# Calculated band gap, density and mean nearest-neighbour distance of crystals of two elements

The table gives band gap, density and mean nearest-neighbour distance for 9 crystals of two elements, calculated with LDA+SOC in VASP 6.6.1. The mean atomic mass comes from the formula, not from the calculations.

| crystal | band gap (eV) | density (g/cm³) | mean atomic mass (u) | mean nearest-neighbour distance (Å) |
|---|---|---|---|---|
| SiS2 (P4_2/nmc) | 1.3 | 2.58 | 31 | 2.1447 |
| Li2Te (antifluorite) | 2.0 | 3.63 | 47 | 2.7599 |
| GeS2 (P4_2/nmc) | 1.0 | 3.65 | 46 | 2.2313 |
| SnS2 (P4_2/nmc) | 0.7 | 4.22 | 61 | 2.4104 |
| SnS2 (CdI2 type) | 1.0 | 4.65 | 61 | 2.5611 |
| ZnTe (zinc blende) | 1.0 | 5.90 | 96 | 2.6027 |
| PbS2 (P4_2/nmc) | 0.0 | 6.14 | 90 | 2.5348 |
| PbSe (rock salt) | 0.3 | 8.63 | 143 | 3.0195 |
| ScPd3 (Cu3Au type) | 0.0 | 10.14 | 91 | 2.7628 |

PbSe has the largest mean nearest-neighbour distance in the table, at 3.0195 Å, and SiS2 the smallest, at 2.1447 Å. A larger mean nearest-neighbour distance tends to go with a higher mean atomic mass, though not in every case.

Li2Te and PbS2 are an exception. The mean nearest-neighbour distance of Li2Te, 2.7599 Å, exceeds that of PbS2, 2.5348 Å, yet the mean atomic mass of Li2Te is lower: 47 u against 90 u. SiS2 2.1447 Å, GeS2 2.2313 Å, SnS2 (P4_2/nmc) 2.4104 Å, PbS2 2.5348 Å: with one element going down the group, the mean nearest-neighbour distance increases each time.